Crystals of three elements: effective hole mass, mean nearest-neighbour distance and density

The table gives effective hole mass, mean nearest-neighbour distance and density for 11 crystals of three elements, calculated with rev-vdW-DF2 in CP2K. Mean atomic masses come from the formulas, not from the calculations.

```
crystal,structure,hole mass (mₑ),mean nearest-neighbour distance (Å),density (g/cm³),mean atomic mass (u)
B3Sb2As,Imm2,0.2,2.163,5.70,58.5
Sc2GaN3,I4/mmm,0.3,2.176,5.10,33.6
LiGaS2,I-42d,0.6,2.337,2.89,35.2
WMo3S8,Pmm2,0.8,2.418,5.57,60.7
Ga2InP3,I-4m2,0.1,2.424,4.26,57.9
Al4Se3S,P3m1,0.4,2.438,3.21,47.1
LiGaSe2,I-42d,0.4,2.473,4.09,58.7
MgSc2Se4,spinel,0.4,2.626,4.05,61.4
Na6BrCl5,Cmmm,1.3,2.808,2.36,32.9
KNaCl2,P-3m1,1.4,2.925,2.10,33.2
Rb4HgP2,R-3m,1.9,3.013,3.58,86.3
```

Effective hole mass ranges from 0.1 mₑ for Ga2InP3 to 1.9 mₑ for Rb4HgP2. As a rule, though not in every case, the crystals with a larger mean nearest-neighbour distance also have a larger effective hole mass. An exception is LiGaSe2. Its mean nearest-neighbour distance, 2.473 Å, is larger than that of WMo3S8, 2.418 Å, but its effective hole mass, 0.4 mₑ, is smaller than the 0.8 mₑ of WMo3S8.